Crystals that contain lanthanum: formation energies

Calculated with PBEsol in GPAW 26.7.0, the formation energies of 13 crystals that contain lanthanum are summarized in the following table. From the formula alone, the mean atomic mass is fixed, so it is not a computed result.

```
crystal,formation energy (eV/atom),mean atomic mass (u)
LaPt2 (cubic Laves),-1.055,176.4
La2In8Ir (P4/mmm),-0.478,126.2
LaSn4 (Cmcm),-0.509,122.8
La2Ga3In9 (Cm),-0.311,108.6
LaPd2Ge3 (P6/mmm),-0.638,94.9
LaGa3Cu (I4mm),-0.584,82.3
La2MnCoSiGe (Pmm2),-0.577,82.1
LaLuO3 (P-3m1),-3.442,72.4
LiLaCdP2 (Pmmm),-0.801,64.0
NaLaSn2S6 (P4/mmm),-0.824,59.2
Ba2Na3LaO6 (P4/mmm),-1.815,48.2
LaLuV2O8 (I-4m2),-2.988,45.3
LaFeAs2O6 (R3m),-1.677,44.1
```

A higher mean atomic mass is, for most entries, accompanied by a higher formation energy. One departure from this trend involves LaPt2 and La2MnCoSiGe: although the mean atomic mass of LaPt2 is higher (176.4 u versus 82.1 u), its formation energy, -1.055 eV/atom, is lower than that of La2MnCoSiGe, -0.577 eV/atom.